# Distance to the site's neighbours and maximum gap near the Fermi level of phosphorus-doped crystals that contain carbon

The values of distance to the site's neighbours and maximum gap near the Fermi level below were calculated, not measured. They cover 9 phosphorus-doped crystals that contain carbon and were obtained with PBE in the unnamed plane-wave code.

| crystal | crystal structure | defect | mean distance to neighbours (Å) | max. gap near the Fermi level (eV) |
|---|---|---|---|---|
| TiSiC2 | R3m | P-doped, cell of 48 atoms | 2.34 | 0.471 |
| HfC | P6_3mc | P-doped, cell of 32 atoms | 2.47 | 0.558 |
| Cd2AgCCl | P4mm | P-doped, cell of 40 atoms | 2.52 | 0.709 |
| Si2SnC3 | Cm | P-doped, cell of 24 atoms | 1.88 | 0.807 |
| Al2CS | R3m | P-doped, cell of 64 atoms | 2.34 | 0.849 |
| SiC | P6_3mc | P-doped, cell of 32 atoms | 2.18 | 0.971 |
| Na2MgC2O6 | R-3 | P-doped, cell of 44 atoms | 1.77 | 2.043 |
| GeC | wurtzite | P-doped, cell of 48 atoms | 1.85 | 2.306 |
| C | diamond | P-doped, cell of 54 atoms | 1.71 | 3.707 |

The maximum gap near the Fermi level ranges from 0.471 eV for P-doped TiSiC2 to 3.707 eV for P-doped C. Where the maximum gap near the Fermi level is larger, the distance to the site's neighbours is usually smaller. P-doped Cd2AgCCl and P-doped TiSiC2 go against the tendency. The maximum gap near the Fermi level is larger for P-doped Cd2AgCCl, at 0.709 eV against 0.471 eV. Its distance to the site's neighbours is still larger, at 2.52 Å against 2.34 Å. The 3 crystals that contain silicon have a mean maximum gap near the Fermi level of 0.750 eV. The others average 1.695 eV.